For 19 crystals that contain oxygen, the Poisson's ratio, Debye temperature, Young's modulus and elastic constant C44 were calculated with MACE-MPA-0, using MACE 0.3.16, and are collected in the table that follows.

```
crystal                    Poisson's ratio  elastic Debye temperature (K)  Young's modulus (GPa)  C44 (GPa)
K2TaVO6 (P4/mmm)                     0.233                            651                  280.0         99
GeO2 (P3_121)                        0.239                            345                   64.6         32
HfAl2SnO6 (P4/mmm)                   0.253                            604                  284.6        128
Sr2ZrHfO6 (P4/mmm)                   0.255                            527                  234.5         77
Cd3BiO8 (R-3m)                       0.261                            210                   35.8         18
Lu2Si3N4O3 (P-42_1m)                 0.267                            532                  215.4         58
RbLiSO4 (P6_3)                       0.277                            338                   47.3         21
Li3NbGa3O8 (R-3m)                    0.302                            469                  118.3         24
SrNbO3 (cubic perovskite)            0.308                            514                  198.2         54
SiSn6O8 (F-43m)                      0.309                            184                   28.9         18
Zn2Ga3InO8 (R-3m)                    0.310                            499                  180.8         62
CuBiO3 (R-3c)                        0.313                            292                   88.2         43
Sr2TaRuO6 (P4/mmm)                   0.318                            434                  173.6         57
ZrSO (P2_13)                         0.336                            433                  138.4         55
Al2SiSnO6 (R3)                       0.341                            549                  164.5         37
GaIn3Cd2O8 (R-3m)                    0.342                            370                  124.5         42
FeRuPb2O6 (Fm-3m)                    0.349                            362                  149.8         54
Zr8O13 (R-3)                         0.409                            330                   81.7         41
HgO (zinc blende)                    0.469                             95                   15.4         12
```

The highest elastic constant C44 in the table belongs to HfAl2SnO6 (128 GPa), the lowest to HgO (12 GPa). A general tendency may be observed here: the higher the Young's modulus, the higher, as a rule, the elastic constant C44. Consider, as a counterexample, Al2SiSnO6 and CuBiO3. The Young's modulus is 164.5 GPa for Al2SiSnO6 and 88.2 GPa for CuBiO3, whereas the elastic constant C44 is 37 GPa and 43 GPa, so the elastic constant C44 of Al2SiSnO6 is lower despite its higher Young's modulus. Li3NbGa3O8 and Zr8O13 provide another counterexample. With 118.3 GPa against 81.7 GPa, Li3NbGa3O8 has the higher Young's modulus of the two, but its elastic constant C44, 24 GPa, is lower than the value of 41 GPa for Zr8O13.